### Calculated band gaps of crystals of space group P4_2/mnm

I calculated the band gaps of 12 crystals of space group P4_2/mnm with PBE, using GPAW, and the values are collected below. The geometries used here had been relaxed with PBEsol in advance. Unlike the other columns, the mean atomic mass follows directly from the formula.

```
crystal  band gap (eV)  mean atomic mass (u)
Ta                0.00                 180.9
Tl3Co             0.00                 168.0
MoO2              0.00                  42.6
In3Co             0.00                 100.8
PbO2              0.00                  79.7
MgAs2O6           0.74                  30.0
MgSb2O6           1.35                  40.4
Li2MnF6           2.44                  20.3
HfO2              4.02                  70.2
SiO2              5.40                  20.0
BeO               7.29                  12.5
Be3B2O6           7.60                  13.2
```

The band gap and the mean atomic mass tend to run against each other: a larger band gap mostly comes with a lower mean atomic mass. This does not hold for HfO2 and MgAs2O6. With 4.02 eV against 0.74 eV, HfO2 has the larger band gap, yet its mean atomic mass is higher: 70.2 u against 30.0 u. For the 8 crystals that contain oxygen, the band gap averages 3.30 eV, while the others average 0.61 eV.